## Results for films with (100) faces: band gap and electron affinity

Below are 19 films with (100) faces with their band gap and electron affinity, each calculated with PBEsol using VASP.

| crystal | crystal structure | film | band gap (eV) | electron affinity (eV) |
|---|---|---|---|---|
| GeSn4Te5(100) | I4 | 4.9 Å | 0.2 | 4.053 |
| BaCa2As2(100) | Cmc2_1 | 4.6 Å | 0.8 | 2.388 |
| Si2Sn(100) | I4_1/amd | 6.1 Å, H-capped | 0.8 | 3.672 |
| CaMnO3(100) | Pnma | 5.3 Å | 0.8 | 4.282 |
| CsRbO2(100) | Imm2 | 10.5 Å | 1.0 | 1.031 |
| Al4BSb5(100) | Imm2 | 4.2 Å | 1.2 | 3.921 |
| Ba2ZrS4(100) | I4/mmm | 9.9 Å | 1.3 | 3.331 |
| Al4GaP5(100) | Imm2 | 7.7 Å | 1.3 | 4.388 |
| TiCdCu2S4(100) | I-42m | 5.4 Å | 1.3 | 4.680 |
| GaAlN2(100) | P-4m2 | 4.7 Å | 1.4 | 4.034 |
| ScInN2(100) | C2/m | 13.7 Å | 1.5 | 2.714 |
| GaInO3(100) | – | 13 Å, In at the surface | 1.8 | 4.939 |
| LiInO2(100) | I4_1/amd | 6.5 Å | 1.9 | 3.646 |
| Li3PS4(100) | I-42m | 11.1 Å | 2.3 | 3.456 |
| Mg2SiSnO6(100) | – | 10 Å, Sn at the surface | 2.3 | 4.107 |
| MgZn2Te2Se(100) | Imm2 | 4.3 Å | 2.4 | 3.170 |
| ScGaN2(100) | Pmn2_1 | 10.0 Å | 2.4 | 2.105 |
| Mg4CdS5(100) | I-4m2 | 8.1 Å | 2.6 | 3.549 |
| MgF2(100) | rutile | 11.6 Å | 6.5 | 3.061 |

No clear pattern connects the electron affinities in this table with the band gaps. The 4 crystals that contain magnesium have a mean band gap of 3.5 eV, the others a mean of 1.3 eV.